Below you will find 15 crystals of space group Imm2, together with their densities of states near the Fermi level. These numbers were calculated using VASP 6.6.1 and PBE. The mean atomic mass is included for comparison. It follows from the formula rather than from the calculations.

\begin{tabular}{lrr}
\hline
crystal & DOS within 0.2 eV of the Fermi level (states/eV per atom) & mean atomic mass (u) \\
\hline
SiGe8C & 0.11 & 62.1 \\
Zn5Se2S3 & 0.11 & 58.1 \\
Si3Ge4Sn2C & 0.12 & 62.4 \\
Si4SnPbC4 & 0.17 & 48.6 \\
Ge3Sn4Pb3 & 0.21 & 131.4 \\
SrZn2Si2 & 0.25 & 54.9 \\
AlCuPt & 0.30 & 95.2 \\
HfTi4C2N3 & 0.33 & 43.6 \\
ZrHfNb2MoN5 & 0.37 & 62.2 \\
NbMoN2 & 0.38 & 54.2 \\
ZrHfTaNb2N5 & 0.39 & 70.7 \\
Zn2CrTe3 & 0.42 & 94.3 \\
CrWN2 & 0.57 & 66.0 \\
TiNbO4 & 0.59 & 34.1 \\
TiAl2Cu & 0.88 & 41.3 \\
\hline
\end{tabular}

Among the crystals in the table, 3 contain titanium. Their mean density of states near the Fermi level is 0.60 states/eV per atom, whereas the mean for the others is 0.28 states/eV per atom. In this table, the density of states near the Fermi level and the mean atomic mass show no clear relation to each other.